### Calculated shear modulus, bulk modulus and density of crystals that contain calcium

Listed below are the shear modulus, bulk modulus and density of 10 crystals that contain calcium. All values were obtained from SevenNet-0 calculations in SevenNet.

```json
[
  {"crystal": "BaCaLi2Zn2", "structure": "Amm2", "shear modulus (GPa)": 6.8, "bulk modulus (GPa)": 20.06, "density (g/cm³)": 3.430},
  {"crystal": "Ba2Ca2Li3MgZn4", "structure": "Pm", "shear modulus (GPa)": 7.0, "bulk modulus (GPa)": 21.28, "density (g/cm³)": 3.470},
  {"crystal": "CaMg2CdSe4", "structure": "Cm", "shear modulus (GPa)": 12.9, "bulk modulus (GPa)": 41.35, "density (g/cm³)": 3.605},
  {"crystal": "Ca3InO", "structure": "Pm-3m", "shear modulus (GPa)": 30.2, "bulk modulus (GPa)": 51.53, "density (g/cm³)": 3.614},
  {"crystal": "CaV2O6", "structure": "Fm-3m", "shear modulus (GPa)": 89.9, "bulk modulus (GPa)": 187.24, "density (g/cm³)": 3.720},
  {"crystal": "Ca3ZnCu2O6", "structure": "P2/m", "shear modulus (GPa)": 55.6, "bulk modulus (GPa)": 114.10, "density (g/cm³)": 4.651},
  {"crystal": "CaTi2SnO6", "structure": "Fm-3m", "shear modulus (GPa)": 88.2, "bulk modulus (GPa)": 173.78, "density (g/cm³)": 4.830},
  {"crystal": "CaSnO3", "structure": "cubic perovskite", "shear modulus (GPa)": 85.5, "bulk modulus (GPa)": 150.84, "density (g/cm³)": 5.107},
  {"crystal": "CaV2PbO6", "structure": "P4/mmm", "shear modulus (GPa)": 47.2, "bulk modulus (GPa)": 151.26, "density (g/cm³)": 6.252},
  {"crystal": "BaCaHf2O6", "structure": "Pmm2", "shear modulus (GPa)": 75.2, "bulk modulus (GPa)": 145.82, "density (g/cm³)": 7.258}
]
```

With 7.258 g/cm³, the density of BaCaHf2O6 is the highest in the set. With 3.430 g/cm³, that of BaCaLi2Zn2 is the lowest. In general, the bulk modulus is higher where the density is higher. Compared with CaV2O6, BaCaHf2O6 has a higher density (7.258 g/cm³ against 3.720 g/cm³) and nevertheless a lower bulk modulus (145.82 GPa against 187.24 GPa).